Computed ionisation energy, electron affinity and band gap of sheets that contain sulfur

I calculated the ionisation energy, electron affinity and band gap of 15 sheets that contain sulfur with rVV10 in the unnamed plane-wave code. The results are in the table.

```
crystal	form	ionisation energy (eV)	electron affinity (eV)	band gap (eV)
PtGeSe2S2	2 layers	5.83	4.961	0.873
AgBP2S6	2 layers	5.82	4.663	1.157
As2Te2S	parallel, Te over As	5.08	4.365	0.714
GeSnBi4S8	2 layers	6.09	5.444	0.645
ZrSeS	2 layers	6.08	5.350	0.732
Bi4Se3S3	single layer	5.49	4.491	1.003
SbS2	single layer	4.92	3.613	1.308
Bi4Sb2Te8S	2 layers	5.19	4.796	0.392
V2Pd3S8	3 layers	6.61	5.524	1.086
Sb4Se3S3	single layer	5.31	4.513	0.798
PdS2	2 layers	5.36	4.719	0.642
SiS2	parallel, S over a deeper S	6.62	5.257	1.360
Nb2S5	2 layers	6.70	5.902	0.793
GeS	4 layers	5.12	3.647	1.471
InSbS	4 layers	5.27	4.365	0.903
```

The ionisation energy ranges from 4.92 eV for SbS2 to 6.70 eV for Nb2S5. In most cases, the crystal with the higher ionisation energy also has the larger electron affinity. Bi4Se3S3 and Bi4Sb2Te8S go against this. The ionisation energy of Bi4Se3S3 is higher (5.49 eV against 5.19 eV), but its electron affinity is smaller (4.491 eV against 4.796 eV).